Calculated density, formation energy and minimum direct gap for crystals of space group R3 that contain oxygen

Calculated values of density, formation energy and minimum direct gap for 10 crystals of space group R3 that contain oxygen follow. All runs used r2SCAN in the unnamed code.

| crystal | density (g/cm³) | formation energy (eV/atom) | minimum direct gap (eV) |
|---|---|---|---|
| Mg2Zn3CdO6 | 5.0 | -1.96 | 1.750 |
| NaLiNbSbO6 | 5.1 | -2.26 | 3.710 |
| NaZr2BiO6 | 6.2 | -2.82 | 3.733 |
| LiNbAgSbO6 | 6.2 | -1.92 | 2.241 |
| Mg2HfGeO6 | 6.2 | -2.85 | 4.834 |
| YGaIn2O6 | 6.6 | -2.36 | 3.018 |
| LuAl2GaO6 | 6.6 | -3.05 | 5.204 |
| LiTiSnBiO6 | 6.6 | -2.16 | 2.616 |
| HfTiGaCuO6 | 7.1 | -2.58 | 1.220 |
| Lu3GaO6 | 9.2 | -3.34 | 4.482 |

Where the minimum direct gap is larger, the formation energy is mostly lower. LiTiSnBiO6 runs against this: its minimum direct gap is larger than that of HfTiGaCuO6 (2.616 eV against 1.220 eV), but its formation energy is higher (-2.16 eV/atom against -2.58 eV/atom). The formation energy averages -2.11 eV/atom over the 3 crystals that contain lithium and -2.71 eV/atom over all others. The formation energy ranges from -3.34 eV/atom for Lu3GaO6 to -1.92 eV/atom for LiNbAgSbO6.